# Volume per atom and density of crystals of two elements

In this example, 9 crystals of two elements are compared. Their volume per atom and density were calculated with PBE, using VASP. Unlike the other values, the mean atomic mass is not a calculated result. It is taken from the formula.

| crystal | structure | volume per atom (Å³) | density (g/cm³) | mean atomic mass (u) |
|---|---|---|---|---|
| GaO4 | Pm-3m | 11.87 | 3.7 | 26.74 |
| Ru3B2 | P6/mmm | 12.00 | 9.0 | 64.97 |
| TaRu2 | P-62m | 15.24 | 13.9 | 127.70 |
| CsH3 | P1 | 19.88 | 2.8 | 33.98 |
| Bi3F2 | P-3m1 | 24.52 | 9.0 | 132.99 |
| Hf4Br | P4/mmm | 25.17 | 10.5 | 158.77 |
| Mg5Te2 | P-6m2 | 29.66 | 3.0 | 53.82 |
| CaTl2 | P4/nmm | 31.17 | 8.0 | 149.61 |
| La2S | P4/mmm | 40.10 | 4.3 | 103.29 |

The density ranges from 2.8 g/cm³ for CsH3 to 13.9 g/cm³ for TaRu2. A higher mean atomic mass mostly goes with a higher density in this table, but not in every case. Not all crystals follow the trend, as CaTl2 and TaRu2 show. The mean atomic mass is higher for CaTl2 (149.61 u versus 127.70 u), but the density of CaTl2, 8.0 g/cm³, is lower than that of TaRu2, 13.9 g/cm³. Density is mean atomic mass divided by volume per atom. CaTl2 has the heavier atoms, but its volume per atom of 31.17 Å³ exceeds the 15.24 Å³ of TaRu2, and this makes CaTl2 the less dense crystal.